Effective hole mass and band gap of crystals of three elements from calculation

In a series of SIESTA calculations with revPBE, the effective hole mass and band gap were determined for 8 crystals of three elements, and the table summarizes the outcome. All calculations start from crystal structures that had been relaxed beforehand with r2SCAN. The mean atomic mass listed for each crystal follows from its formula alone and does not come from the calculations.

```
crystal          hole mass (mₑ)  band gap (eV)  mean atomic mass (u)
ScAuC (P6_3mc)              0.4           0.39                 84.65
ZrHf3O8 (P2/m)              2.0           3.74                 62.89
HfTiS4 (Pc)                 0.4           0.35                 59.10
ScInO3 (R32)                1.4           3.03                 41.55
Si5Ge7P16 (P1)              0.7           0.39                 40.87
SiGe3O8 (C2)                2.7           3.97                 31.16
SiGeO4 (C222_1)             2.6           4.58                 27.45
Si3GeO8 (C2)                2.4           5.04                 23.74
```

A general tendency emerges from the data, in that a larger effective hole mass is usually found in crystals with a larger band gap. Not all crystals follow the trend, as Si3GeO8 and SiGe3O8 show. The band gap is larger for Si3GeO8 (5.04 eV versus 3.97 eV), but the effective hole mass of Si3GeO8, 2.4 mₑ, is smaller than that of SiGe3O8, 2.7 mₑ.